**Crystals that contain fluorine: maximum zone-centre phonon frequency without LO shift, effective electron mass and volume per atom**

Maximum zone-centre phonon frequency without LO shift, effective electron mass and volume per atom of 6 crystals that contain fluorine, from PBE+U calculations in VASP 6.6.1. The mean atomic mass is not calculated but taken from the formula.

| crystal | structure | max. phonon at Γ, no LO shift (cm⁻¹) | electron mass (mₑ) | mean atomic mass (u) | volume per atom (Å³) |
|---|---|---|---|---|---|
| MgF2 | rutile | 493.4 | 0.53 | 20.77 | 11.282 |
| ZnF2 | rutile | 493.0 | 0.44 | 34.46 | 11.610 |
| BeCdF4 | Cmmm | 794.4 | 0.52 | 32.90 | 11.677 |
| CdF2 | rutile | 430.9 | 0.43 | 50.14 | 16.136 |
| CaCdF4 | Cmmm | 425.4 | 0.58 | 38.08 | 16.279 |
| CaF2 | rutile | 415.4 | 0.60 | 26.02 | 16.335 |

Crystals with a higher maximum zone-centre phonon frequency without LO shift mostly have a smaller volume per atom. Against the trend, BeCdF4 has a higher maximum zone-centre phonon frequency without LO shift than MgF2, 794.4 cm⁻¹ against 493.4 cm⁻¹, while its volume per atom of 11.677 Å³ is larger than the 11.282 Å³ of MgF2. Maximum zone-centre phonon frequency without LO shift ranges from 415.4 cm⁻¹ for CaF2 to 794.4 cm⁻¹ for BeCdF4.